# Distance to the site's neighbours, change in volume per atom and substitution energy of bismuth-doped crystals

We start from a table of 15 bismuth-doped crystals. The columns give the distance to the site's neighbours, change in volume per atom and substitution energy, which were obtained from r2SCAN calculations run in VASP 6.6.1.

| crystal | crystal structure | defect | mean distance to neighbours (Å) | change in volume (%) | substitution energy (eV) |
|---|---|---|---|---|---|
| BaLaAuSi3 | Amm2 | Bi-doped, cell of 24 atoms | 2.793 | 3.4 | 0.14 |
| SrAlSi | P-6m2 | Bi-doped, cell of 24 atoms | 2.697 | 2.5 | 0.60 |
| IrSn2 | fluorite | Bi-doped, cell of 24 atoms | 2.825 | 1.4 | 0.64 |
| Mg8SiGe3 | Pm-3m | Bi-doped, cell of 24 atoms | 2.941 | 3.1 | 0.75 |
| NaSnP | P6_3mc | Bi-doped, cell of 24 atoms | 2.676 | 1.6 | 1.08 |
| Si7Sn | Amm2 | Bi-doped, cell of 32 atoms | 2.629 | 0.3 | 1.11 |
| Si3Sn | P3m1 | Bi-doped, cell of 36 atoms | 2.659 | 0.5 | 1.12 |
| YAl2Ge2 | P-3m1 | Bi-doped, cell of 30 atoms | 2.785 | 3.1 | 1.53 |
| MgPbTeSe | R3m | Bi-doped, cell of 28 atoms | 3.141 | 0.1 | 1.58 |
| AlAs | zinc blende | Bi-doped, cell of 54 atoms | 2.638 | 1.3 | 1.77 |
| Al | fcc | Bi-doped, cell of 36 atoms | 2.981 | 3.3 | 2.06 |
| Al2CdSe4 | I-4 | Bi-doped, cell of 35 atoms | 2.888 | 2.8 | 2.47 |
| MgTe | NiAs type | Bi-doped, cell of 48 atoms | 2.990 | 0.4 | 2.61 |
| Ba2TiSnO6 | Fm-3m | Bi-doped, cell of 40 atoms | 2.179 | 2.3 | 3.22 |
| Zn3SeS2 | P3m1 | Bi-doped, cell of 24 atoms | 2.609 | 2.7 | 3.24 |

The distance to the site's neighbours and the substitution energy do not seem to follow each other here in any clear way. Bi-doped AlAs and Bi-doped Zn3SeS2 are close in distance to the site's neighbours (2.638 Å and 2.609 Å) and still differ clearly in substitution energy (1.77 eV and 3.24 eV). The defect energies are for neutral defects, with atoms exchanged with the pure elements.